### Mean nearest-neighbour distance, density and Fermi velocity for a set of crystals that contain lead

This table gives calculated values of mean nearest-neighbour distance, density and Fermi velocity for 12 crystals that contain lead. The calculations were done with r2SCAN+rVV10 in VASP. The mean atomic mass is fixed by the formula alone, so it does not depend on the calculations.

<table>
<tr><th>crystal</th><th>structure</th><th>mean nearest-neighbour distance (Å)</th><th>mean atomic mass (u)</th><th>density (g/cm³)</th><th>mean Fermi velocity (×10⁵ m/s)</th></tr>
<tr><td>PtPb</td><td>NiAs type</td><td>2.80</td><td>201</td><td>15.1</td><td>8.4</td></tr>
<tr><td>YPb3</td><td>Cu3Au type</td><td>3.42</td><td>178</td><td>10.4</td><td>6.9</td></tr>
<tr><td>PdPb</td><td>NiAs type</td><td>2.80</td><td>157</td><td>11.9</td><td>8.4</td></tr>
<tr><td>SiPb2C</td><td>P-6m2</td><td>2.41</td><td>114</td><td>6.8</td><td>3.6</td></tr>
<tr><td>NbSnPbC</td><td>R3m</td><td>2.35</td><td>108</td><td>7.9</td><td>6.9</td></tr>
<tr><td>PbTe</td><td>CsCl type</td><td>3.42</td><td>167</td><td>9.0</td><td>6.0</td></tr>
<tr><td>BaPbNCl</td><td>Pmm2</td><td>2.60</td><td>98</td><td>6.1</td><td>3.9</td></tr>
<tr><td>LaPbBi2</td><td>P4/mmm</td><td>3.46</td><td>191</td><td>10.3</td><td>6.6</td></tr>
<tr><td>Na2LiPb</td><td>F-43m</td><td>3.18</td><td>65</td><td>4.3</td><td>5.6</td></tr>
<tr><td>GePbC2</td><td>R3m</td><td>2.05</td><td>76</td><td>8.3</td><td>5.0</td></tr>
<tr><td>PdPb2</td><td>I4/mmm</td><td>2.95</td><td>174</td><td>11.9</td><td>7.9</td></tr>
<tr><td>LiPb</td><td>CsCl type</td><td>3.05</td><td>107</td><td>8.2</td><td>15.3</td></tr>
</table>

- The density and the Fermi velocity tend to rise together in this table, although not without exception.
- Compared with LiPb, YPb3 has the higher density (10.4 g/cm³ against 8.2 g/cm³), yet its Fermi velocity of 6.9 ×10⁵ m/s is lower than the 15.3 ×10⁵ m/s of LiPb.
- Of the crystals in the table, LiPb has the highest Fermi velocity, at 15.3 ×10⁵ m/s, and SiPb2C has the lowest, at 3.6 ×10⁵ m/s.
- Although GePbC2 and LiPb are almost level in density (8.3 g/cm³ against 8.2 g/cm³), the Fermi velocity of GePbC2 is 5.0 ×10⁵ m/s and that of LiPb is 15.3 ×10⁵ m/s.